Crystals that contain oxygen, calculated minimum direct gaps

The 8 crystals that contain oxygen in the table come with their minimum direct gaps. These are HSE06 results from VASP 6.6.1. We did not relax the structures again here. They had already been relaxed with r2SCAN. The mean atomic mass is not a calculated result. It follows from the formula.

| crystal | minimum direct gap (eV) | mean atomic mass (u) |
|---|---|---|
| Ti3SiO8 (Pm) | 4.6 | 24.97 |
| VBO4 (I-4) | 4.4 | 20.96 |
| V2CdO6 (C2/m) | 4.1 | 34.48 |
| SnSiO4 (P312) | 3.8 | 35.13 |
| SrTiO3 (I4/mcm) | 3.4 | 36.70 |
| ScInCu2O4 (P-3m1) | 3.1 | 43.86 |
| AgNbO3 (cubic perovskite) | 2.9 | 49.75 |
| ZnInNO (Pmc2_1) | 1.3 | 52.55 |

A higher mean atomic mass mostly goes with a smaller minimum direct gap here. Ti3SiO8 breaks the pattern when set beside VBO4. Its mean atomic mass is higher (24.97 u against 20.96 u). Its minimum direct gap, however, is larger (4.6 eV against 4.4 eV). Of all entries, Ti3SiO8 has the largest minimum direct gap, 4.6 eV. ZnInNO has the smallest one, 1.3 eV.